Below are density and volume per atom for 8 elemental crystals. Every value is a calculated result. The calculations used AM05 and were run in ABINIT 10.8.3.

```
crystal        density (g/cm³)  volume per atom (Å³)
Mg (P6_3/mmc)              1.8                  22.5
Sb (hcp)                   7.8                  25.8
Sb (R-3m)                  6.7                  30.2
Ge (Cmcm)                  6.6                  18.3
Ti (hcp)                   4.7                  16.8
Nb (bcc)                   8.8                  17.5
Au (hcp)                  19.2                  17.0
Pb (hcp)                  11.5                  29.9
```

In this table, the density and the volume per atom show no clear relation. Density equals mean atomic mass over volume per atom. The factor 1.6605 converts u per Å³ into g/cm³.